This table lists the volume per atom and lattice parameter c of 10 crystals of space group Imm2 that contain nitrogen, calculated with PBE+D3 in CP2K.

```json
[
  {"crystal": "In3As2N", "volume per atom (Å³)": 24.022, "c (Å)": 5.716},
  {"crystal": "Al2Ga3Sb3N2", "volume per atom (Å³)": 20.727, "c (Å)": 5.550},
  {"crystal": "Ga3As2N", "volume per atom (Å³)": 18.864, "c (Å)": 5.280},
  {"crystal": "Al3As2N", "volume per atom (Å³)": 17.980, "c (Å)": 5.165},
  {"crystal": "Ge2N2O", "volume per atom (Å³)": 13.968, "c (Å)": 4.874},
  {"crystal": "Ga2BiN3", "volume per atom (Å³)": 14.362, "c (Å)": 4.860},
  {"crystal": "Ga2InN3", "volume per atom (Å³)": 13.013, "c (Å)": 4.723},
  {"crystal": "AlB3N4", "volume per atom (Å³)": 10.197, "c (Å)": 4.702},
  {"crystal": "In2B3N5", "volume per atom (Å³)": 9.106, "c (Å)": 4.428},
  {"crystal": "B3PN2", "volume per atom (Å³)": 7.717, "c (Å)": 3.952}
]
```

There is a general tendency here: the lattice parameter c is mostly larger where the volume per atom is larger. Ga2BiN3 doesn't follow this tendency: its volume per atom is larger than that of Ge2N2O (14.362 Å³ against 13.968 Å³), yet its lattice parameter c is smaller (4.860 Å against 4.874 Å). The series Al3As2N 17.980 Å³, Ga3As2N 18.864 Å³, In3As2N 24.022 Å³ swaps one element for the next one down its group, and each time the volume per atom goes up.